## Net spin moment per atom, degree of spin polarisation near the Fermi level and density of states near the Fermi level across crystals that contain ruthenium

This page collects 12 crystals that contain ruthenium together with their net spin moment per atom, degree of spin polarisation near the Fermi level and density of states near the Fermi level, which we calculated with r2SCAN using the unnamed plane-wave code. Before these calculations, all structures were relaxed with PBEsol.

<table>
<tr><th>crystal</th><th>structure</th><th>net moment per atom (μB)</th><th>degree of spin polarisation (%)</th><th>DOS within 0.2 eV of the Fermi level (states/eV per atom)</th></tr>
<tr><td>SrRuO3</td><td>cubic perovskite</td><td>0.415</td><td>66.8</td><td>0.2</td></tr>
<tr><td>BaCaRu2O6</td><td>Pm</td><td>0.415</td><td>70.7</td><td>0.2</td></tr>
<tr><td>SrRuO3</td><td>Imma</td><td>0.400</td><td>98.9</td><td>0.2</td></tr>
<tr><td>SrRu2PbO6</td><td>I-42m</td><td>0.397</td><td>75.3</td><td>0.3</td></tr>
<tr><td>Sr2NbRuO6</td><td>I4/m</td><td>0.100</td><td>99.8</td><td>0.3</td></tr>
<tr><td>Sr2RuGeO6</td><td>I4/m</td><td>0.200</td><td>99.9</td><td>0.3</td></tr>
<tr><td>Cr3RuAs4</td><td>P2/m</td><td>1.046</td><td>41.0</td><td>0.4</td></tr>
<tr><td>Mn3PtRu2Sb3</td><td>P3m1</td><td>1.114</td><td>12.4</td><td>0.6</td></tr>
<tr><td>CoRu2Sn</td><td>Heusler</td><td>0.989</td><td>60.3</td><td>0.8</td></tr>
<tr><td>Fe2Ni3Ru3</td><td>Pmmm</td><td>0.980</td><td>3.1</td><td>0.8</td></tr>
<tr><td>FeNi3PtRu3</td><td>P-4m2</td><td>0.447</td><td>12.1</td><td>1.0</td></tr>
<tr><td>HoRu2Sn2</td><td>I4/mmm</td><td>0.713</td><td>60.0</td><td>1.4</td></tr>
</table>

Crystals with a higher degree of spin polarisation near the Fermi level mostly have a smaller net spin moment per atom, although the trend is not strict. The tendency does not hold for CoRu2Sn and FeNi3PtRu3. Although the degree of spin polarisation near the Fermi level of CoRu2Sn is higher (60.3 % against 12.1 %), its net spin moment per atom is larger than that of FeNi3PtRu3 (0.989 μB against 0.447 μB). Of all the crystals in the table, Mn3PtRu2Sb3 has the largest net spin moment per atom at 1.114 μB, while Sr2NbRuO6 has the smallest at 0.100 μB.